Computed values for point defects in crystals that contain magnesium: gap between filled and empty levels and maximum atomic spin moment

The gap between filled and empty levels and maximum atomic spin moment of 8 point defects in crystals that contain magnesium are shown below. They were computed with VASP 6.6.1 at the r2SCAN+D3(BJ) level. The crystal structures had been relaxed with r2SCAN before these calculations.

```
crystal    crystal structure                                      defect  gap between filled and empty levels (eV)  max. spin moment of an atom (μB)
Mg3SeS2                 P3m1                   P-doped, cell of 24 atoms                                       0.0                              0.32
MgBe4Se4S               Imm2                  Sb-doped, cell of 50 atoms                                       0.9                              0.29
MgSiAs2O8               Amm2            H interstitial, cell of 25 atoms                                       0.8                              0.23
Mg2CdSe3                  Cc                                    5.56% As                                       0.4                              0.32
Na2MgC2O6                R-3                  Pb-doped, cell of 44 atoms                                       1.1                              0.20
MgSe                     R3m                   P-doped, cell of 24 atoms                                       0.0                              0.31
MgO                rock salt                  Cu-doped, cell of 32 atoms                                       0.0                              0.64
Mg4SiGeO8               P3m1  Mg vacancy (site 2 of 2), cell of 27 atoms                                       0.0                              0.33
```

The table shows a tendency. The larger the maximum atomic spin moment, the smaller the gap between filled and empty levels, in most cases. Compare Mg2CdSe3 with 5.56% As and P-doped MgSe. The maximum atomic spin moment is 0.32 μB for Mg2CdSe3 with 5.56% As and 0.31 μB for P-doped MgSe. The gap between filled and empty levels is 0.4 eV for Mg2CdSe3 with 5.56% As and 0.0 eV for P-doped MgSe. So Mg2CdSe3 with 5.56% As has the larger maximum atomic spin moment but the larger gap between filled and empty levels. Cu-doped MgO has the largest maximum atomic spin moment in the table (0.64 μB). The smallest belongs to Pb-doped Na2MgC2O6 (0.20 μB).